We calculated the minimum direct gaps of 11 crystals of space group Cm with WC, using GPAW 26.7.0. The results are summarized in the table. The crystal structures had been relaxed with PBE before these calculations. The column for mean atomic mass needs no calculation, since the formula determines it.

| crystal | minimum direct gap (eV) | mean atomic mass (u) |
|---|---|---|
| MgZn3O4 | 1.2 | 35.6 |
| Si11Sn | 0.3 | 35.6 |
| Si4Ge | 0.8 | 37.0 |
| Ga3InO6 | 1.5 | 42.0 |
| Zn3CdO4 | 0.2 | 46.6 |
| ScIn3O6 | 1.6 | 48.5 |
| GaIn3O6 | 1.0 | 51.0 |
| LuIn3O6 | 1.4 | 61.5 |
| Al2Ga2SbAs3 | 0.5 | 67.5 |
| Mg6Te5S | 1.8 | 68.0 |
| Zn6Te5S | 0.7 | 88.5 |

Knowing the minimum direct gap of a crystal here says little about its mean atomic mass. On average, the minimum direct gap is 1.4 eV for the 4 crystals that contain indium, and 0.8 eV for the rest. At 1.8 eV, the minimum direct gap of Mg6Te5S is the largest in the set. At the other end is Zn3CdO4, with 0.2 eV.